Calculated band gap, electron affinity and ionisation energy of films with (11-20) faces that contain arsenic

PBEsol calculations in VASP gave the band gap, electron affinity and ionisation energy listed here for 17 films with (11-20) faces that contain arsenic.

```
crystal           crystal structure                    film  band gap (eV)  electron affinity (eV)  ionisation energy (eV)
SrZn2SbAs(11-20)               P3m1                   6.5 Å            0.6                   3.263                     3.8
GaAs(11-20)                wurtzite                   4.0 Å            1.7                   3.795                     5.5
AlInAsP(11-20)                 P3m1                   8.2 Å            1.6                   3.873                     5.5
AlGa3As3P(11-20)                R3m                   6.0 Å            0.2                   4.999                     5.2
In5Sb2As3(11-20)                R3m                   8.9 Å            0.7                   4.021                     4.8
Ga5AsP4(11-20)                  R3m                   5.8 Å            0.3                   5.038                     5.3
B3BiSbAs(11-20)                P3m1                   7.3 Å            0.1                   4.487                     4.6
Ga2SbAs(11-20)                    –  8 Å, As at the surface            0.7                   4.003                     4.7
Al5As2P3(11-20)                 R3m                   7.9 Å            1.2                   4.434                     5.6
AlIn4As5(11-20)                 R3m                   6.4 Å            0.4                   4.653                     5.0
Ga2InAs3(11-20)                P3m1                   6.2 Å            0.3                   4.737                     5.0
Ga3In2As5(11-20)                R3m                   4.1 Å            1.5                   3.702                     5.2
AlInAs2(11-20)                 P3m1                  10.4 Å            1.2                   4.027                     5.2
In2SbAs(11-20)                  R3m                  11.2 Å            0.5                   4.138                     4.7
RbAsF6(11-20)                   R-3                   7.6 Å            5.4                   4.081                     9.5
MgGeAsP(11-20)                  R3m                   8.0 Å            0.4                   4.481                     4.8
GaIn2AsN2(11-20)               P3m1                   7.2 Å            0.3                   4.483                     4.8
```

Of all entries, Ga5AsP4(11-20) has the largest electron affinity, at 5.038 eV, while SrZn2SbAs(11-20) has the smallest, at 3.263 eV. Crystals with a larger electron affinity mostly have a smaller band gap. The trend fails for RbAsF6(11-20) against SrZn2SbAs(11-20). With the larger electron affinity (4.081 eV against 3.263 eV), RbAsF6(11-20) has the larger band gap (5.4 eV against 0.6 eV). The 5 crystals that contain phosphorus have a mean electron affinity of 4.565 eV, the others one of 4.116 eV.